Table of Young's modulus, elastic constant C12, mean nearest-neighbour distance and elastic constant C33 for crystals that contain bismuth

For 9 crystals that contain bismuth, the Young's modulus, elastic constant C12, mean nearest-neighbour distance and elastic constant C33 were calculated with PET-OMAD-S using UPET 0.3.1 and are given below.

| crystal | structure | Young's modulus (GPa) | C12 (GPa) | mean nearest-neighbour distance (Å) | C33 (GPa) |
|---|---|---|---|---|---|
| CsBi | P4/mmm | 43 | 3.3 | 3.528 | 56 |
| NaBiS2 | R-3m | 64 | 26.0 | 2.842 | 61 |
| Ca2Mg4Bi3Sb | P3m1 | 60 | 25.6 | 2.966 | 61 |
| Mg3Bi2 | P-3m1 | 43 | 33.4 | 2.958 | 62 |
| Bi4Sb | I4/mmm | 30 | 57.5 | 3.323 | 65 |
| In2Bi3Sb | P-6m2 | 17 | 40.3 | 3.122 | 70 |
| GaInBi2 | P3m1 | 38 | 30.0 | 2.790 | 72 |
| CoBi | NiAs type | 145 | 86.9 | 2.638 | 178 |
| ScAl2BiN4 | R-3m | 295 | 130.8 | 2.159 | 402 |

As a tendency, the mean nearest-neighbour distance is smaller for the crystals with a higher Young's modulus. Ca2Mg4Bi3Sb does not follow this tendency: its Young's modulus is higher than that of GaInBi2 (60 GPa compared with 38 GPa), yet its mean nearest-neighbour distance is larger (2.966 Å compared with 2.790 Å). In2Bi3Sb and CsBi form another exception. Although CsBi has the higher Young's modulus of the two, at 43 GPa compared with 17 GPa, its mean nearest-neighbour distance of 3.528 Å is larger than the 3.122 Å of In2Bi3Sb.